**Density of states near the Fermi level and Fermi velocity for a set of crystals that contain aluminium**

Here we list density of states near the Fermi level and Fermi velocity for 8 crystals that contain aluminium. The calculations used PBE and were run in CP2K 2026.2. Before these calculations, all structures had been relaxed with PBEsol. The column for mean atomic mass is taken from the formula. No calculation was needed for it.

| crystal | mean atomic mass (u) | DOS within 0.2 eV of the Fermi level (states/eV per atom) | mean Fermi velocity (×10⁵ m/s) |
|---|---|---|---|
| AlCo2Mo (P4/mmm) | 60 | 0.86 | 2.6 |
| TiNbAl2 (I-4m2) | 49 | 0.67 | 3.3 |
| TaAlN2 (P3m1) | 59 | 0.51 | 3.1 |
| NbAl2 (I4/mmm) | 49 | 0.71 | 4.5 |
| Al2Pt (antifluorite) | 83 | 0.39 | 9.9 |
| HfAlWC (R3m) | 100 | 0.45 | 4.0 |
| Ti2AlRu (P4/mmm) | 56 | 0.95 | 2.3 |
| AlCu2Ag (Heusler) | 65 | 0.26 | 12.6 |

The table shows a trend. Where the Fermi velocity is higher, the density of states near the Fermi level is mostly lower. The trend does not hold for NbAl2 and TaAlN2. Fermi velocity: 4.5 ×10⁵ m/s for NbAl2, 3.1 ×10⁵ m/s for TaAlN2. Density of states near the Fermi level: 0.71 states/eV per atom for NbAl2, 0.51 states/eV per atom for TaAlN2. So NbAl2 has the higher Fermi velocity, but its density of states near the Fermi level is higher. The highest Fermi velocity belongs to AlCu2Ag (12.6 ×10⁵ m/s). The lowest Fermi velocity belongs to Ti2AlRu (2.3 ×10⁵ m/s).